We calculate densities of states near the Fermi level for 7 crystals that contain selenium with PBE+D3(BJ), running Quantum ESPRESSO 7.5, and list the results below. Before these calculations, another method, PBEsol, relaxes the crystal structures. Mean atomic mass needs no calculation. The formula fixes it.

```
crystal      structure  mean atomic mass (u)  DOS within 0.2 eV of the Fermi level (states/eV per atom)
MgCu3Se2S2        P3m1                    55                                                       0.60
LiBTeSe           Pmm2                    56                                                       0.16
GaCuSeS           P3m1                    61                                                       0.23
GaCuSe2         P4/mmm                    73                                                       0.40
CuSe2             Pnnm                    74                                                       0.49
InSbSe4           Cmmm                    92                                                       0.53
GeSb2Te2Se2       R-3m                   104                                                       0.44
```

Comparing the mean atomic mass with the density of states near the Fermi level across the table reveals no clear pattern. For the density of states near the Fermi level, MgCu3Se2S2 leads the table with 0.60 states/eV per atom, and LiBTeSe comes last with 0.16 states/eV per atom.

Calculations of this kind leave open whether every crystal here can be made. Some of them exist only on paper.